This table gives 9 crystals that contain copper with their minimum direct gaps, calculated in VASP with HSE06. Before these runs, each structure was relaxed with PBEsol. The mean atomic mass column comes from the formula, not from the calculations.

```
crystal             mean atomic mass (u)  minimum direct gap (eV)
TaNbCu6Te8 (P-42m)                 104.7                     1.93
Al2CuAgTe4 (I-4)                    92.0                     2.08
CdCu4HgSi2Se8 (Pm)                  78.4                     1.29
CsCuO (Cmcm)                        70.8                     2.37
CdCu2SnS4 (I-42m)                   60.8                     1.05
Cu2BrCl (P3m1)                      60.6                     2.30
ScIn3Cu4O8 (P2/m)                   48.2                     2.16
LiCuBrCl (P3m1)                     46.5                     3.18
ScInCu2O4 (P312)                    43.9                     2.63
```

The largest minimum direct gap belongs to LiCuBrCl (3.18 eV), the smallest minimum direct gap to CdCu2SnS4 (1.05 eV). Crystals with a higher mean atomic mass mostly have a smaller minimum direct gap, with some exceptions. One exception: the mean atomic mass of Al2CuAgTe4 is higher than that of CdCu2SnS4, 92.0 u against 60.8 u, yet its minimum direct gap, 2.08 eV, is larger than 1.05 eV. The same holds for CsCuO and ScIn3Cu4O8, with 70.8 u and 48.2 u for mean atomic mass, and 2.37 eV and 2.16 eV for minimum direct gap. So CsCuO combines the higher mean atomic mass with the larger minimum direct gap. For CdCu2SnS4 and Cu2BrCl, mean atomic mass nearly matches (60.8 u vs 60.6 u), but minimum direct gap does not (1.05 eV vs 2.30 eV).